### Calculated maximum zone-centre phonon frequency without LO shift, band gap, volume per atom and minimum optical phonon frequency for crystals that contain hafnium

The table below gives the maximum zone-centre phonon frequency without LO shift, band gap, volume per atom and minimum optical phonon frequency of 6 crystals that contain hafnium, calculated with HSE06 in VASP 6.6.1.

```
crystal        structure  max. phonon at Γ, no LO shift (cm⁻¹)  band gap (eV)  volume per atom (Å³)  min. optical phonon at Γ (cm⁻¹)
HfPdSn      half-Heusler                                193.23           0.61                20.862                              153
HfSiO4          I4_1/amd                               1033.97           7.24                10.661                              151
HfO2            P4_2/nmc                                670.10           6.29                10.857                               69
HfZnN2              R-3m                                658.98           2.63                11.063                               67
Ba2HfSe2S2        I4/mmm                                344.99           1.42                28.594                               59
HfIrSb      half-Heusler                                182.20           1.85                20.531                              167
```

At 7.24 eV, the band gap of HfSiO4 is the largest in the set. At the other end is HfPdSn, with 0.61 eV. As a rule, the band gap is smaller where the volume per atom is larger, though the trend is not strict. The trend does not hold for Ba2HfSe2S2 and HfPdSn. Although Ba2HfSe2S2 has a larger volume per atom (28.594 Å³ versus 20.862 Å³), its band gap is larger, at 1.42 eV compared with 0.61 eV.